Here are 7 crystals of space group R-3m that contain sulfur with their lattice parameter a and minimum direct gap. The values were calculated with vdW-DF-cx, using SIESTA 5.4.2.

```json
[
  {"crystal": "GaCuS2", "a (Å)": 3.61, "minimum direct gap (eV)": 1.38},
  {"crystal": "Pb2TeS", "a (Å)": 4.40, "minimum direct gap (eV)": 0.62},
  {"crystal": "SnS2", "a (Å)": 3.70, "minimum direct gap (eV)": 0.91},
  {"crystal": "GaS", "a (Å)": 3.62, "minimum direct gap (eV)": 1.52},
  {"crystal": "AgBiS2", "a (Å)": 4.04, "minimum direct gap (eV)": 1.10},
  {"crystal": "Pb5Te2S3", "a (Å)": 4.37, "minimum direct gap (eV)": 0.52},
  {"crystal": "Pb2SeS", "a (Å)": 4.29, "minimum direct gap (eV)": 0.45}
]
```

- As a rough guide, the crystals whose minimum direct gap is larger are mostly the ones whose lattice parameter a is smaller.
- The tendency does not hold for Pb2TeS and Pb2SeS. Although Pb2TeS has a larger minimum direct gap (0.62 eV against 0.45 eV), its lattice parameter a (4.40 Å) is larger than that of Pb2SeS (4.29 Å).
- Pb2TeS has the largest lattice parameter a in the table, at 4.40 Å. The smallest lattice parameter a belongs to GaCuS2, at 3.61 Å.
- If you separate out the 3 crystals that contain lead, their mean lattice parameter a is 4.35 Å, compared with 3.74 Å for the rest.